### Mean nearest-neighbour distance and density of crystals that contain iodine

I calculated the mean nearest-neighbour distance and density of 10 crystals that contain iodine with PET-OMat-S, using UPET, and collected the results in the table below.

\begin{tabular}{lrrr}
\hline
crystal & structure & mean nearest-neighbour distance (Å) & density (g/cm³) \\
\hline
AcI3 & P6\_3/m & 3.43 & 5.8 \\
BaI2 & P-62m & 3.59 & 5.0 \\
CsPbI3 & Pnma & 3.37 & 4.9 \\
Cs2NaBiI6 & I4/mmm & 3.36 & 4.3 \\
Cs2LiSbIBr5 & Cm & 2.86 & 3.7 \\
KSnI3 & cubic perovskite & 3.39 & 3.6 \\
CsSrI3 & P1 & 3.41 & 3.6 \\
KIO4 & I4\_1/a & 1.98 & 3.4 \\
KSnI2Br & Amm2 & 3.07 & 3.4 \\
K3IO & Pm-3m & 2.91 & 2.8 \\
\hline
\end{tabular}

The density is highest for AcI3, at 5.8 g/cm³, and lowest for K3IO, at 2.8 g/cm³. Crystals with a larger mean nearest-neighbour distance mostly have a higher density as well. This does not hold for CsSrI3 and Cs2NaBiI6: CsSrI3 has the larger mean nearest-neighbour distance of the two, 3.41 Å against 3.36 Å, and still the lower density, 3.6 g/cm³ against 4.3 g/cm³. KSnI2Br and Cs2LiSbIBr5 also go against the tendency. KSnI2Br has the larger mean nearest-neighbour distance (3.07 Å against 2.86 Å), yet its density of 3.4 g/cm³ is lower than that of Cs2LiSbIBr5, which is 3.7 g/cm³. The 4 crystals that contain potassium have a mean density of 3.3 g/cm³, the others one of 4.5 g/cm³. AcI3 and KSnI3 have nearly the same mean nearest-neighbour distance (3.43 Å and 3.39 Å), but clearly different density: 5.8 g/cm³ against 3.6 g/cm³.